Lattice parameter a and formation energy across crystals of space group P-42m

Each of the 7 crystals of space group P-42m below appears with its lattice parameter a and formation energy. The values come from calculations with r2SCAN in the unnamed code.

<table>
<tr><th>crystal</th><th>a (Å)</th><th>formation energy (eV/atom)</th></tr>
<tr><td>YAl2InN4</td><td>4.6827</td><td>−1.10</td></tr>
<tr><td>Zn2CdSb2P4</td><td>5.9589</td><td>0.17</td></tr>
<tr><td>InCuO</td><td>4.3056</td><td>−0.46</td></tr>
<tr><td>MgZn2As2P4</td><td>5.7112</td><td>0.01</td></tr>
<tr><td>InAgO</td><td>5.1701</td><td>−0.30</td></tr>
<tr><td>InAuO</td><td>5.0198</td><td>−0.23</td></tr>
<tr><td>Ta2SiGe4Pb</td><td>5.9078</td><td>0.65</td></tr>
</table>

Crystals with a larger lattice parameter a tend to have a higher formation energy as well. YAl2InN4 and InCuO run against this trend: YAl2InN4 has the larger lattice parameter a (4.6827 Å against 4.3056 Å), yet its formation energy is lower, −1.10 eV/atom against −0.46 eV/atom. Down one group of the periodic table, with only one element changing, the formation energy rises at each step: InCuO −0.46 eV/atom, InAgO −0.30 eV/atom, InAuO −0.23 eV/atom.